Calculations with MACE-MPA-0 in MACE gave the shear modulus and Debye temperature of 10 crystals that contain hafnium. The table below shows the results.

| crystal | structure | shear modulus (GPa) | elastic Debye temperature (K) |
|---|---|---|---|
| SrHf2SnO6 | Pmm2 | 65 | 400.55 |
| ZrHfSiGe | P4/mmm | 59 | 336.62 |
| ZrHfSiC | Pmc2_1 | 82 | 412.82 |
| Hf3Sn3O2 | P-62m | 48 | 273.82 |
| HfTaC | P3m1 | 75 | 316.56 |
| HfV3Se8 | P1 | 23 | 231.00 |
| Sr2HfTaO6 | P4/mmm | 78 | 445.01 |
| Ca2ZrHfS6 | Pmc2_1 | 26 | 297.36 |
| HfNbWC3 | P3m1 | 172 | 558.52 |
| Zr3HfRu2N6 | P-3m1 | 96 | 486.03 |

Among these crystals, the Debye temperature is highest for HfNbWC3 and lowest for HfV3Se8. The values are 558.52 K and 231.00 K. Most crystals with a higher shear modulus also show a higher Debye temperature. The tendency does not hold for ZrHfSiC and Sr2HfTaO6. The shear modulus of ZrHfSiC is higher: 82 GPa against 78 GPa. But its Debye temperature is lower: 412.82 K against 445.01 K.